PBE calculations in VASP 6.6.1 give the work function, surface energy, mean nearest-neighbour distance and density of states near the Fermi level of the 7 films with (110) faces listed here.

| crystal | crystal structure | film | work function (eV) | surface energy (J/m²) | mean nearest-neighbour distance (Å) | DOS within 0.2 eV of the Fermi level (states/eV per atom) |
|---|---|---|---|---|---|---|
| Zr2HfN3(110) | I4/mmm | 9.2 Å | 2.1 | 1.4 | 2.2121 | 0.40 |
| Ga2Ni3Sb2(110) | C2/m | 7.3 Å | 4.4 | 1.0 | 2.4022 | 0.51 |
| Ni2HgSi(110) | P4/mmm | 4.0 Å | 4.7 | 1.0 | 2.4694 | 0.62 |
| FeNi2(110) | I4/mmm | 8.9 Å | 4.6 | 2.3 | 2.4710 | 0.95 |
| V(110) | bcc | 6.4 Å | 4.8 | 2.4 | 2.5284 | 1.69 |
| WSi2(110) | I4/mmm | 13.7 Å | 4.3 | 2.3 | 2.5563 | 0.46 |
| MgHg2(110) | I4/mmm | 13.8 Å | 4.0 | 0.3 | 2.9766 | 0.34 |

Crystals with a larger work function mostly have a higher density of states near the Fermi level as well. Exceptions exist. For Ni2HgSi(110), the work function is 4.7 eV and the density of states near the Fermi level 0.62 states/eV per atom, for FeNi2(110) they are 4.6 eV and 0.95 states/eV per atom, so the work function of Ni2HgSi(110) is larger while its density of states near the Fermi level is lower.